This table gathers 12 point defects in crystals that contain niobium and gives the maximum shift of a host atom, outward shift of the neighbours and defect formation energy of each, as SevenNet-l3i5 predicts them in SevenNet.

```
crystal     crystal structure                                      defect  max. shift of a host atom (Å)  mean outward shift of neighbours (Å)  defect formation energy (eV)
K3TaNb2O9                P4mm  Nb vacancy (site 2 of 2), cell of 29 atoms                          0.282                                  0.11                        15.933
Na2TaNbO6                 R-3         Na-on-Nb antisite, cell of 40 atoms                          0.375                                  0.18                        12.125
BaSrNb2O6               Fm-3m                 O vacancy, cell of 29 atoms                          0.049                                 −0.05                         5.825
NaLiTaNbO6                 C2   O vacancy (site 3 of 3), cell of 29 atoms                          0.283                                  0.20                         5.548
TaNbO5                     Pm  O vacancy (next to 2 Ta), cell of 27 atoms                          0.320                                  0.09                         4.655
Ba2LaNbO6                I4/m         Ba-on-La antisite, cell of 40 atoms                          0.198                                  0.14                         4.155
NbN                   WC type                Nb vacancy, cell of 35 atoms                          0.134                                  0.09                         3.896
TaNb3Se8                 P2/m  Se vacancy (site 4 of 4), cell of 23 atoms                          0.392                                  0.36                         2.558
Nb3Sn                   Pm-3n         Sn-on-Nb antisite, cell of 32 atoms                          0.100                                  0.06                         1.690
TaNbCo4                 F-43m         Co-on-Ta antisite, cell of 24 atoms                          0.228                                 −0.05                         0.669
NbMo2               CdI2 type         Nb-on-Mo antisite, cell of 27 atoms                          0.037                                  0.02                        −0.316
MgTaNbO6               P4_2nm         Ta-on-Nb antisite, cell of 36 atoms                          0.014                                 −0.01                        −1.180
```

Crystals with a larger maximum shift of a host atom mostly have a larger outward shift of the neighbours as well. Compare the Co-on-Ta antisite in TaNbCo4 with the Sn-on-Nb antisite in Nb3Sn. The maximum shift of a host atom is larger for the Co-on-Ta antisite in TaNbCo4, 0.228 Å against 0.100 Å, and still the outward shift of the neighbours of the Co-on-Ta antisite in TaNbCo4 is smaller: −0.05 Å against 0.06 Å.